A look at change in volume per atom and distance to the site's neighbours in point defects in crystals that contain iridium

The table below lists the change in volume per atom and distance to the site's neighbours of 13 point defects in crystals that contain iridium, all calculated with PBE in VASP.

| crystal | crystal structure | defect | change in volume (%) | mean distance to neighbours (Å) |
|---|---|---|---|---|
| PtIrMo6 | Pm-3 | Pb-doped, cell of 32 atoms | 1.322 | 2.8711 |
| IrSn2 | fluorite | 25% Pt | 1.053 | 2.8206 |
| AgIrRu2 | Pmmm | 25% Pd | 0.933 | 2.7879 |
| Pt4Ir | I4/m | 6.25% Ga | -0.299 | 2.7676 |
| SrIr2 | cubic Laves | 6.25% Ru | 0.635 | 2.7323 |
| Rh2Ir | CdI2 type | 11.1% Ag, −1.6% biaxial strain in the (0001) plane | 0.352 | 2.7320 |
| Ir | hcp | 4.17% Mn | -0.626 | 2.7175 |
| LaIr2 | cubic Laves | 6.25% Cu | -0.422 | 2.7138 |
| Ni2PtIrSi4 | Pm | 25% Pd, −1% biaxial strain in the (100) plane | 1.670 | 2.6425 |
| IrRuSi4 | P4/mmm | Au-doped, cell of 24 atoms | 2.164 | 2.5957 |
| Ir2P | antifluorite | Se-doped, cell of 24 atoms | 1.562 | 2.4875 |
| Al3Ir | P6_3/mmc | 16.7% Zn | 0.124 | 2.4817 |
| KIr4O8 | I4/m | 6.25% F | 0.143 | 2.2796 |

Knowing the change in volume per atom of a crystal here tells you little about its distance to the site's neighbours. Pb-doped PtIrMo6 has the largest distance to the site's neighbours in the table, at 2.8711 Å, and KIr4O8 with 6.25% F the smallest, at 2.2796 Å.